Films with (110) faces and their calculated mean nearest-neighbour distance and band gap

Calculated values of the mean nearest-neighbour distance and band gap for 8 films with (110) faces are summarized below. The calculations used PW91 as implemented in GPAW 26.7.0.

| crystal | crystal structure | film | mean nearest-neighbour distance (Å) | band gap (eV) |
|---|---|---|---|---|
| Ca(110) | – | 10 Å, Ca at the surface | 3.8460 | 0.000 |
| HfCu(110) | CsCl type | 11.3 Å | 2.7406 | 0.000 |
| AlAs(110) | zinc blende | 18.2 Å | 2.4673 | 1.003 |
| Sr2Ca3(110) | – | 10 Å, Sr at the surface | 3.8371 | 0.000 |
| RhRe(110) | – | 10 Å, Rh at the surface | 2.6188 | 0.000 |
| GaP(110) | zinc blende | 7.7 Å | 2.3731 | 1.339 |
| Ba2Ca3(110) | – | 10 Å, Ba at the surface | 3.8296 | 0.000 |
| Pt2Rh3Re5(110) | – | 10 Å, Pt at the surface | 2.6310 | 0.000 |

The values of the mean nearest-neighbour distance span a range between GaP(110), at 2.3731 Å, and Ca(110), at 3.8460 Å. The mean nearest-neighbour distance and the band gap broadly move in opposite directions: a larger mean nearest-neighbour distance usually goes with a smaller band gap.